Table of band gap and effective electron mass for crystals of three elements

I ran PBE+D3(BJ) calculations in Quantum ESPRESSO 7.5 on 11 crystals of three elements to get their band gap and effective electron mass. The table gives the results. Before these calculations I relaxed the structures with PBE. The mean atomic mass is determined by the formula and is not a computed result.

\begin{tabular}{lrrr}
\hline
crystal & band gap (eV) & electron mass (mₑ) & mean atomic mass (u) \\
\hline
Al5P4N (Imm2) & 0.610 & 0.5 & 27.28 \\
MgZnTe2 (P3m1) & 1.225 & 0.1 & 86.22 \\
LaClO (P4/nmm) & 4.158 & 0.9 & 63.45 \\
Li3NO4 (Pnma) & 5.373 & 1.8 & 12.35 \\
Al2AsP (R3m) & 1.409 & 0.3 & 39.96 \\
CsSrBr3 (P1) & 4.175 & 0.4 & 92.05 \\
GaIn3O6 (R3) & 1.158 & 0.2 & 51.02 \\
CaAs2O6 (P-31m) & 3.281 & 0.5 & 31.77 \\
GaPO4 (P3\_121) & 4.450 & 0.5 & 27.45 \\
Na2CO3 (C2/m) & 3.874 & 0.6 & 17.66 \\
Al2BN3 (Immm) & 2.304 & 0.7 & 17.80 \\
\hline
\end{tabular}

The effective electron mass ranges from 0.1 mₑ for MgZnTe2 to 1.8 mₑ for Li3NO4. On the whole, the effective electron mass is smaller where the mean atomic mass is higher. An exception I find is LaClO, whose mean atomic mass (63.45 u) is higher than that of Al5P4N (27.28 u) while its effective electron mass (0.9 mₑ) is larger than that of Al5P4N (0.5 mₑ). The 3 crystals that contain nitrogen have a mean effective electron mass of 1.0 mₑ, the others one of 0.4 mₑ.